Listed in the table are the minimum direct gap, mean nearest-neighbour distance and effective electron mass of 9 crystals that contain indium, computed with LDA using the SIESTA 5.4.2 code. Do not mistake the mean atomic mass for a computed property, because it comes straight from the formula of each crystal.

| crystal | mean atomic mass (u) | minimum direct gap (eV) | mean nearest-neighbour distance (Å) | electron mass (mₑ) |
|---|---|---|---|---|
| ZnIn2Te4 (I-4) | 115.06 | 0.8 | 2.67 | 0.078 |
| Ga2In3P5 (I-4m2) | 63.88 | 1.0 | 2.45 | 0.077 |
| ZnInPS (R3m) | 60.81 | 0.8 | 2.38 | 0.113 |
| AlGaIn2N4 (Pm) | 47.80 | 0.9 | 1.95 | 0.127 |
| Ca2In2O5 (C2/c) | 43.31 | 1.0 | 2.13 | 0.210 |
| Al2GaInS6 (P-3m1) | 43.09 | 1.0 | 2.39 | 0.413 |
| ScZn3InO6 (R3m) | 41.08 | 1.6 | 1.97 | 0.236 |
| Sc3InN4 (Cmmm) | 38.21 | 0.6 | 2.21 | 0.255 |
| Al2InB3N6 (P3m1) | 23.77 | 0.8 | 1.66 | 1.146 |

The effective electron mass ranges from 0.077 mₑ for Ga2In3P5 up to 1.146 mₑ for Al2InB3N6. Crystals with a larger effective electron mass tend to have a lower mean atomic mass, although the trend is not strict.

Not every pair follows this pattern. Compare ZnIn2Te4 and Ga2In3P5: ZnIn2Te4 has the larger effective electron mass, 0.078 mₑ to 0.077 mₑ, and still its mean atomic mass, 115.06 u, is higher than the 63.88 u of Ga2In3P5. A similar effective electron mass does not guarantee a similar mean atomic mass. ZnIn2Te4 has 0.078 mₑ and Ga2In3P5 has 0.077 mₑ, yet their mean atomic mass values are 115.06 u and 63.88 u. Averaged over the 3 crystals that contain aluminium, the effective electron mass is 0.562 mₑ. For the remaining crystals the average is 0.162 mₑ.